Computed volume per atom and minimum direct gap for crystals of space group Cm

All entries in the table come from optB88-vdW calculations in CP2K and give the volume per atom and minimum direct gap of 8 crystals of space group Cm.

<table>
<tr><th>crystal</th><th>volume per atom (Å³)</th><th>minimum direct gap (eV)</th></tr>
<tr><td>Sc2Al3GaN6</td><td>9.76</td><td>1.8</td></tr>
<tr><td>Sc2GaB3N6</td><td>10.30</td><td>1.2</td></tr>
<tr><td>SiGeSnN4</td><td>10.89</td><td>0.9</td></tr>
<tr><td>CdGeSn2O4</td><td>16.91</td><td>0.7</td></tr>
<tr><td>Si3Ge5</td><td>22.57</td><td>0.2</td></tr>
<tr><td>Si3Ge7</td><td>22.89</td><td>0.4</td></tr>
<tr><td>AlIn2AsP2</td><td>25.48</td><td>0.6</td></tr>
<tr><td>Tl3AsSeS2</td><td>28.74</td><td>0.8</td></tr>
</table>

Across the table, a larger minimum direct gap generally occurs with a smaller volume per atom. Exceptions exist. One is Tl3AsSeS2, whose minimum direct gap of 0.8 eV is larger than the 0.2 eV of Si3Ge5, while its volume per atom of 28.74 Å³ is larger than the 22.57 Å³ of Si3Ge5. For the 3 crystals that contain nitrogen, the mean volume per atom comes to 10.32 Å³. The other crystals average 23.32 Å³.